Calculated entropy at 298 K, density and elastic constant C44 of crystals that contain tantalum

This table collects the entropy at 298 K, density and elastic constant C44 of 9 crystals that contain tantalum. Each value was calculated in UPET with PET-OMAD-S.

| crystal | entropy at 298 K (J/(K·mol of atoms)) | density (g/cm³) | C44 (GPa) |
|---|---|---|---|
| TiTaMo2 (Heusler) | 32.7 | 11.03 | 24.84 |
| TaMo3 (P4/mmm) | 30.3 | 12.29 | 67.79 |
| TaNbNi2 (P4/mmm) | 34.1 | 11.72 | 96.97 |
| TaW7 (Im-3m) | 33.9 | 19.16 | 116.15 |
| TiTaC2 (P4/mmm) | 16.6 | 10.06 | 130.63 |
| TaRh3 (Cu3Au type) | 31.8 | 14.32 | 185.85 |
| Ta2VN3 (P-6m2) | 16.3 | 12.64 | 193.64 |
| TaCo2Ir (P4/mmm) | 30.3 | 16.08 | 200.09 |
| TaIr3 (Cu3Au type) | 34.5 | 21.50 | 249.28 |

The density and the elastic constant C44 tend to rise together: where the density is higher, the elastic constant C44 is mostly higher too. The comparison of TaMo3 with TiTaC2 departs from the trend: the density is 12.29 g/cm³ for TaMo3 and 10.06 g/cm³ for TiTaC2, but the elastic constant C44 is 67.79 GPa and 130.63 GPa, so TaMo3 has the lower value.